Calculated mean nearest-neighbour distance and surface energy of films that contain vanadium

Listed here are 7 films that contain vanadium together with their mean nearest-neighbour distance and surface energy, each value having been calculated at the PET-OMat-S level in UPET.

```
crystal,crystal structure,film,mean nearest-neighbour distance (Å),surface energy (J/m²)
VMo4Si2Ge(101),I4/mcm,6.5 Å,2.54,2.054
VW2Si6(010),Immm,7.8 Å,2.52,2.247
VNi3(100),I4/mmm,5.3 Å,2.46,2.729
V5S4(110),I4/m,18.8 Å,2.35,0.736
Hf2VCN2(010),Imm2,4.4 Å,2.11,1.277
TiVO4(010),Cmmm,13.0 Å,1.89,0.426
TaVO5(010),P2_1/m,7.4 Å,1.79,0.525
```

Of all the entries, VNi3(100) shows the highest surface energy (2.729 J/m²) and TiVO4(010) the lowest (0.426 J/m²). As a rule, those crystals whose surface energy is higher also have a mean nearest-neighbour distance that is larger. Not every pair follows the trend. VNi3(100), whose surface energy is higher than that of VMo4Si2Ge(101) (2.729 J/m² versus 2.054 J/m²), has a mean nearest-neighbour distance of 2.46 Å, which is smaller than the 2.54 Å found for VMo4Si2Ge(101).